Calculated Poisson's ratio, elastic constant C12, elastic constant C11 and density for crystals that contain mercury

The values below were calculated, not measured. They cover Poisson's ratio, elastic constant C12, elastic constant C11 and density for 7 crystals that contain mercury and were obtained with MACE-MPA-0 in MACE 0.3.16.

```
crystal             Poisson's ratio  C12 (GPa)  C11 (GPa)  density (g/cm³)
Mg2HgTe2Se (I-4m2)           0.3261       19.2       60.2             4.90
Hg4Te2SeS (P3m1)             0.3386       32.9       58.2             7.34
BeHg2SeS2 (P3m1)             0.3769       38.5       61.8             6.58
ZnHgS2 (P3m1)                0.3361       44.5       81.9             5.86
ZrHgS3 (R-3c)                0.3476       64.0      121.6             5.50
MgHgSi2S6 (R3)               0.3063       75.4      167.3             4.07
MgZn2HgO4 (P3m1)             0.4225       81.4      140.9             6.38
```

Where the Poisson's ratio was higher, the density was mostly higher too. Against this tendency, MgZn2HgO4 had a higher Poisson's ratio than Hg4Te2SeS (0.4225 and 0.3386) but a lower density (6.38 g/cm³ and 7.34 g/cm³). With a Poisson's ratio of 0.3386, Hg4Te2SeS was close to ZnHgS2 at 0.3361. In density, however, the two stood apart, at 7.34 g/cm³ and 5.86 g/cm³. Of the crystals listed, 3 contain magnesium. Their mean density was 5.12 g/cm³, that of the others 6.32 g/cm³. At the top of the range in density stood Hg4Te2SeS with 7.34 g/cm³, and at the bottom MgHgSi2S6 with 4.07 g/cm³.